Below you'll find minimum direct gaps for 10 crystals of two elements. These are calculated values (HSE06@PBE, run in GPAW). The atomic positions and cells were relaxed with PBE first, and the calculations here were run on those structures. The mean atomic mass is taken from the formula, not from any of the calculations.

| crystal | structure | mean atomic mass (u) | minimum direct gap (eV) |
|---|---|---|---|
| SiGe | Pmna | 50 | 1.15 |
| Li3N | P6/mmm | 9 | 2.25 |
| GeC3 | P-4m2 | 27 | 2.38 |
| AgBr | zinc blende | 94 | 2.41 |
| CsI | rock salt | 130 | 4.76 |
| SrO | rock salt | 52 | 5.13 |
| CdF2 | fluorite | 50 | 5.50 |
| Si3N4 | I-43d | 20 | 5.68 |
| BaBr2 | fluorite | 99 | 5.82 |
| SiO2 | Ima2 | 20 | 7.60 |

At the top end for minimum direct gap is SiO2 with 7.60 eV. At the bottom is SiGe with 1.15 eV. There's no clear trend linking the mean atomic mass to the minimum direct gap among these crystals. With 2.38 eV and 2.41 eV, GeC3 and AgBr are almost level in minimum direct gap. Their mean atomic mass is another matter: 27 u against 94 u.